For 10 crystals of space group Cm, the maximum zone-centre phonon frequency without LO shift, Poisson's ratio and estimated Vickers hardness were calculated with PET-OMAD-S, using UPET, and the results are collected in the table.

```
crystal      max. phonon at Γ, no LO shift (cm⁻¹)  Poisson's ratio  estimated Vickers hardness (GPa)
Si4Ge5Sn2C                                 696.67            0.264                              6.19
Si2Ge2C                                    657.40            0.245                             10.00
AlIn5As2N4                                 641.69            0.313                              6.05
AlIn2BSb4                                  472.98            0.302                              3.55
Al6AsP5                                    437.71            0.279                              6.27
Al5AsP4                                    430.94            0.279                              6.22
Al2In3SbP4                                 416.93            0.290                              4.71
Ga5AsP4                                    369.66            0.254                              6.65
Al2GaIn2Sb5                                306.68            0.281                              3.51
Ga2In2SbAs3                                245.36            0.289                              3.94
```

No crystal here exceeds AlIn5As2N4 in Poisson's ratio, which reaches 0.313, and none falls below Si2Ge2C, which comes to 0.245. The Poisson's ratio and the estimated Vickers hardness move mostly in opposite directions: a higher Poisson's ratio usually goes with a lower estimated Vickers hardness.

The Poisson's ratio of AlIn5As2N4 is higher than that of Al2GaIn2Sb5, 0.313 compared with 0.281, and still its estimated Vickers hardness is higher: 6.05 GPa for AlIn5As2N4, 3.51 GPa for Al2GaIn2Sb5. Al5AsP4 and Al2GaIn2Sb5 have nearly the same Poisson's ratio, 0.279 and 0.281, but clearly different estimated Vickers hardness: 6.22 GPa against 3.51 GPa. A mean Poisson's ratio of 0.295 is found for the 5 crystals that contain indium, compared with 0.264 for all others.